# Calculated Grüneisen parameter, lattice parameter a and longitudinal speed of sound, crystals of space group Pa-3

For 9 crystals of space group Pa-3, the Grüneisen parameter, lattice parameter a and longitudinal speed of sound were calculated with PET-OMAD-S using UPET 0.3.1. The results are tabulated below.

| crystal | Grüneisen parameter at 300 K | a (Å) | longitudinal speed of sound (km/s) |
|---|---|---|---|
| MgTe2 | 1.351 | 6.997 | 3.67 |
| PtBi2 | 1.703 | 6.719 | 3.04 |
| RuSe2 | 1.637 | 5.914 | 5.79 |
| NiAs2 | 1.308 | 5.720 | 5.11 |
| RuS2 | 1.468 | 5.579 | 7.25 |
| FeS2 | 1.593 | 5.326 | 8.03 |
| SnO2 | 1.947 | 5.110 | 6.71 |
| GeO2 | 1.606 | 4.710 | 8.32 |
| SiO2 | 1.534 | 4.455 | 11.78 |

Of the crystals in the table, SnO2 had the largest Grüneisen parameter (1.947) and NiAs2 the smallest Grüneisen parameter (1.308). Comparing the Grüneisen parameter with the lattice parameter a gave no clear pattern for this set. With one element replaced by the next one down its group, the Grüneisen parameter went up each time (SiO2 1.534, GeO2 1.606, SnO2 1.947). The mean Grüneisen parameter was 1.696 among the 3 crystals that contain oxygen and 1.510 among the rest.